### Volume per atom and formation energy for crystals of space group P-3m1, as calculated

The following table holds 9 crystals of space group P-3m1. For each of them the volume per atom and formation energy were calculated with LDA, and the program used was CP2K.

```
crystal,volume per atom (Å³),formation energy (eV/atom)
Ge2Sn,25.44,0.05
In2SeS,26.75,-0.56
SbAs2Te2S,23.96,0.07
GeBi4Te7,31.79,-0.18
Y2S3,21.82,-2.21
Ti3SnSe8,21.62,-0.90
GeSb4Te7,30.32,-0.11
Sc2Ge2O5,12.38,-2.41
Al3Ni2,12.96,-0.65
```

The formation energy is highest for SbAs2Te2S, at 0.07 eV/atom, and lowest for Sc2Ge2O5, at -2.41 eV/atom. There is a tendency for the volume per atom and the formation energy to rise together: crystals with a larger volume per atom usually have a higher formation energy. One exception: GeBi4Te7 has a larger volume per atom than SbAs2Te2S (31.79 Å³ against 23.96 Å³), while its formation energy is lower (-0.18 eV/atom against 0.07 eV/atom). Of the crystals in the table, 3 contain tellurium. Their mean formation energy is -0.07 eV/atom, while that of the others is -1.11 eV/atom. A similar volume per atom does not guarantee a similar formation energy. Y2S3 has 21.82 Å³ and Ti3SnSe8 has 21.62 Å³, but their formation energies are -2.21 eV/atom and -0.90 eV/atom.